### Computed Debye temperature and longitudinal speed of sound for crystals of space group C2/m

Each of the 10 crystals of space group C2/m below is given with its Debye temperature and longitudinal speed of sound. These were calculated with PBEsol in VASP.

| crystal | elastic Debye temperature (K) | longitudinal speed of sound (km/s) |
|---|---|---|
| SiGe2SnO8 | 727.46 | 8.199 |
| Y2ScAlN4 | 672.62 | 8.058 |
| Al2Ga2GeO8 | 656.18 | 7.710 |
| Ga2Si2O7 | 565.79 | 7.726 |
| Na3InCo2O6 | 554.77 | 6.467 |
| Ga2O3 | 533.07 | 6.726 |
| Zn2GeSnO6 | 498.48 | 6.030 |
| TiZnO3 | 443.61 | 6.261 |
| BaSr3Li4P4 | 379.28 | 5.261 |
| Pb4TeSeS2 | 208.22 | 3.392 |

Where the Debye temperature is higher, the longitudinal speed of sound is mostly higher as well. This does not hold for Al2Ga2GeO8 and Ga2Si2O7. Al2Ga2GeO8 has the higher Debye temperature of the two, 656.18 K against 565.79 K. Its longitudinal speed of sound of 7.710 km/s is lower than the 7.726 km/s of Ga2Si2O7.

Of these crystals, 7 contain oxygen. Their mean Debye temperature is 568.48 K, against 420.04 K for the others. The Debye temperature is highest for SiGe2SnO8 (727.46 K) and lowest for Pb4TeSeS2 (208.22 K).